For this exercise we calculated the mean nearest-neighbour distance, formation energy and minimum direct gap of 19 crystals that contain sulfur with r2SCAN+D3(BJ), using the unnamed code, and collected the results in the table. No calculation is behind the mean atomic mass. The formula of each crystal determines it.

| crystal | mean atomic mass (u) | mean nearest-neighbour distance (Å) | formation energy (eV/atom) | minimum direct gap (eV) |
|---|---|---|---|---|
| Zr2Hf3Se7S3 (P3m1) | 91.13 | 2.634 | -1.6577 | 1.324 |
| Hf4TiSe8S2 (P3m1) | 97.18 | 2.619 | -1.5585 | 0.391 |
| Cd6Se5S (R3) | 91.78 | 2.596 | -0.7524 | 1.206 |
| Mg6Se5S (R3) | 47.73 | 2.511 | -1.5054 | 3.501 |
| TiSn3SeS7 (Cm) | 58.95 | 2.501 | -0.7661 | 0.678 |
| MoSeS (P-6m2) | 68.99 | 2.463 | -0.8966 | 0.845 |
| MoSeS (R3m) | 68.99 | 2.445 | -0.9022 | 1.690 |
| Ca2SF2 (P-3m1) | 30.04 | 2.426 | -3.5644 | 4.081 |
| TiPtSe2S2 (Pm) | 77.50 | 2.412 | -0.9127 | 0.822 |
| ZrPt3S8 (P-3m1) | 77.75 | 2.410 | -0.7805 | 1.093 |
| Zn4Cd4SeS7 (P3m1) | 63.41 | 2.407 | -0.8850 | 1.754 |
| Ga8Se5S3 (P3m1) | 65.55 | 2.405 | -0.7303 | 1.601 |
| Ta2S5 (C2/c) | 74.60 | 2.310 | -1.0033 | 0.686 |
| LaSO (Cmce) | 62.32 | 2.287 | -2.9814 | 2.372 |
| HfSiS4 (I4_1/amd) | 55.80 | 2.196 | -1.2541 | 2.244 |
| ScPSe2S2 (C2) | 49.67 | 2.171 | -0.9394 | 1.270 |
| CdSO4 (Pmn2_1) | 34.74 | 1.604 | -1.5826 | 4.406 |
| CS2 (rutile) | 25.38 | 1.551 | 0.2062 | 3.167 |
| H2C10SO2F4 (P-1) | 13.80 | 1.309 | -0.4925 | 3.401 |

In most cases, the crystal with the larger mean nearest-neighbour distance also has the higher mean atomic mass. Mg6Se5S and Ta2S5 go against this. The mean nearest-neighbour distance is larger for Mg6Se5S (2.511 Å) than for Ta2S5 (2.310 Å), whereas the mean atomic mass of Mg6Se5S, 47.73 u, is lower than that of Ta2S5, 74.60 u. MoSeS (P-6m2) (2.463 Å) and Ca2SF2 (2.426 Å) are close in mean nearest-neighbour distance, yet they stand well apart in mean atomic mass, at 68.99 u and 30.04 u. The mean nearest-neighbour distance ranges from 1.309 Å for H2C10SO2F4 to 2.634 Å for Zr2Hf3Se7S3. Calculations of this kind do not tell us whether all of these crystals can be made, and some of them exist only on paper.